What follows is a table of 13 crystals of space group Cmc2_1. The volume per atom and band gap in it were calculated at the PBE level with VASP.

```
crystal    volume per atom (Å³)  band gap (eV)
Ni3PtSi4                  13.06            0.0
InCdAgSb2                 26.33            0.0
GaIn2As3                  27.53            0.0
Ga2InAs3                  25.64            0.0
In3BN4                    12.72            0.2
Cd3TeSe2                  31.87            0.2
K2Se3                     31.99            0.6
Ge2As2O                   22.84            0.7
Cs2Se3                    40.80            0.8
K2S3                      28.48            1.3
MnS                       20.70            1.5
AlGa2P3                   20.85            1.6
BaZnF4                    15.65            4.5
```

For these crystals, knowing the band gap doesn't tell you much about the volume per atom. Averaged over the 3 crystals that contain selenium, the volume per atom comes to 34.89 Å³, compared with 21.38 Å³ for the remaining ones.

As a rule, band gaps from PBE come out smaller than those found by measurement.